# Computed volume per atom and density, crystals that contain indium

Entries: 11 crystals that contain indium. Columns: volume per atom and density, as calculated with PBE in VASP 6.6.1. Only the mean atomic mass is not computed here. It is derived from the formula.

```
crystal         structure  volume per atom (Å³)  density (g/cm³)  mean atomic mass (u)
In2Fe         cubic Laves                  23.3              6.8                 95.16
InSb                 Pmm2                  29.4              6.7                118.29
InSe5               P-62m                  23.9              5.9                 84.95
InCu3O3            P4/mmm                  15.0              5.6                 50.49
In4Ru                I4/m                  21.1              8.8                112.07
InTe3            P6_3/mmc                  30.2              6.8                124.40
NaInTe              P-6m2                  30.9              4.8                 88.47
In2Ge              I4/mmm                  24.6              6.8                100.76
Ga2InP3             P-3m1                  18.5              5.2                 57.86
InO2                P-6m2                  13.9              5.8                 48.94
TaInS3   cubic perovskite                  22.7              5.7                 78.39
```

As a rule, though not without exceptions, a crystal with a higher mean atomic mass also has a larger volume per atom. The comparison between In4Ru and InSe5 breaks the pattern. The mean atomic mass is 112.07 u for In4Ru and 84.95 u for InSe5, but the volume per atom of In4Ru, 21.1 Å³, is smaller than the 23.9 Å³ found for InSe5. A further exception: InSb has the higher mean atomic mass (118.29 u against 88.47 u), yet its volume per atom is smaller than that of NaInTe (29.4 Å³ against 30.9 Å³). Of all entries, NaInTe has the largest volume per atom at 30.9 Å³, while InO2 has the smallest at 13.9 Å³.

Volumes from PBE tend to be slightly larger than measured ones, which makes the densities slightly too low.